For 6 point defects in crystals that contain nitrogen, the table gives substitution energy, maximum atomic spin moment and gap between filled and empty levels as calculated with r2SCAN in VASP.

| crystal | crystal structure | defect | substitution energy (eV) | max. spin moment of an atom (μB) | gap between filled and empty levels (eV) |
|---|---|---|---|---|---|
| Si3N4 | P6_3/m | Ag-doped, cell of 42 atoms | 10.475 | 0.68 | 0.253 |
| YAlN2 | R-3m | Hg-doped, cell of 28 atoms | 6.489 | 0.10 | 0.000 |
| Al2GaN3 | P3m1 | Cd-doped, cell of 48 atoms | 6.286 | 0.21 | 0.000 |
| YSc3AlN5 | Cm | Mn-doped, cell of 30 atoms | 3.481 | 3.68 | 0.242 |
| SiGe3Sn2N8 | Pm | Bi-doped, cell of 28 atoms | 3.433 | 0.20 | 0.000 |
| Ge3N4 | P31c | V-doped, cell of 28 atoms | -1.168 | 0.95 | 0.423 |

Gap between filled and empty levels and maximum atomic spin moment tend to rise together, with a larger gap between filled and empty levels mostly paired with a larger maximum atomic spin moment. Ag-doped Si3N4 and Mn-doped YSc3AlN5 run against this: Ag-doped Si3N4 has the larger gap between filled and empty levels (0.253 eV against 0.242 eV), yet its maximum atomic spin moment is smaller (0.68 μB against 3.68 μB). Defect energies are for neutral defects, with atoms exchanged with the pure elements.